### Crystals that contain gallium, calculated minimum direct gaps

Listed are 7 crystals that contain gallium with their minimum direct gaps, as calculated with PBEsol in FLEUR. Structural relaxation preceded these calculations and was done with PBE. Mean atomic masses are taken from the formulas, not from the calculations.

| crystal | structure | mean atomic mass (u) | minimum direct gap (eV) |
|---|---|---|---|
| ScGaO3 | R3c | 32.5 | 3.579 |
| GaInAg2S4 | I-4 | 66.1 | 0.506 |
| ScGaIn2O6 | P-6m2 | 44.0 | 1.758 |
| LiGaAsCl | I2_12_12_1 | 46.8 | 1.092 |
| YAlGaN3 | Imm2 | 37.9 | 1.324 |
| Sc3GaN4 | Pmm2 | 32.6 | 1.252 |
| Sc3GaN4 | P-6m2 | 32.6 | 1.187 |

The minimum direct gap ranges from 0.506 eV for GaInAg2S4 to 3.579 eV for ScGaO3. Where the mean atomic mass is higher, the minimum direct gap is mostly smaller. An exception: the mean atomic mass of ScGaIn2O6 is higher than that of Sc3GaN4 (P-6m2) (44.0 u against 32.6 u), whereas its minimum direct gap is larger (1.758 eV against 1.187 eV). Averaged over the 4 crystals that contain scandium, the minimum direct gap is 1.944 eV. For the rest it is 0.974 eV. ScGaO3 and Sc3GaN4 (P-6m2) have nearly the same mean atomic mass (32.5 u and 32.6 u) but clearly different minimum direct gap (3.579 eV and 1.187 eV).